The distance to the site's neighbours, change in volume per atom and substitution energy of 8 oxygen-doped crystals that contain nitrogen were calculated with SevenNet-l3i5. The program was SevenNet 0.13.0. The results are in the table.

| crystal | crystal structure | defect | mean distance to neighbours (Å) | change in volume (%) | substitution energy (eV) |
|---|---|---|---|---|---|
| Na2BrN | P-6m2 | O-doped, cell of 32 atoms | 1.4245 | 4.139 | −1.792 |
| ScAl2N3 | P-3m1 | O-doped, cell of 36 atoms | 2.1738 | 0.570 | −2.708 |
| Nb4N5 | I4/m | O-doped, cell of 36 atoms | 2.2876 | 0.450 | −1.639 |
| Zr6CN3 | R3 | O-doped, cell of 30 atoms | 2.3207 | −0.523 | −1.384 |
| ZrTiN2 | P2/m | O-doped, cell of 32 atoms | 2.3214 | 0.200 | −1.420 |
| Zr2Hf3N5 | R-3m | O-doped, cell of 30 atoms | 2.3215 | 0.240 | −1.120 |
| Hf2CN | P4/mmm | O-doped, cell of 32 atoms | 2.3452 | 0.013 | −1.333 |
| Sc3In2N5 | C2/m | O-doped, cell of 30 atoms | 2.3542 | 0.055 | −2.654 |

Of all the crystals, O-doped Sc3In2N5 has the largest distance to the site's neighbours. It is 2.3542 Å. At the other end stands O-doped Na2BrN, with 1.4245 Å. As a rule, the distance to the site's neighbours is smaller in the crystals whose change in volume per atom is larger. The rule is not strict. Compare O-doped Zr2Hf3N5 and O-doped Zr6CN3. The change in volume per atom is larger for O-doped Zr2Hf3N5, 0.240 % against −0.523 %. Still, the distance to the site's neighbours of O-doped Zr2Hf3N5 is larger, 2.3215 Å against 2.3207 Å. The defect energies are for neutral defects. Atoms that are added or removed are exchanged with the pure elements.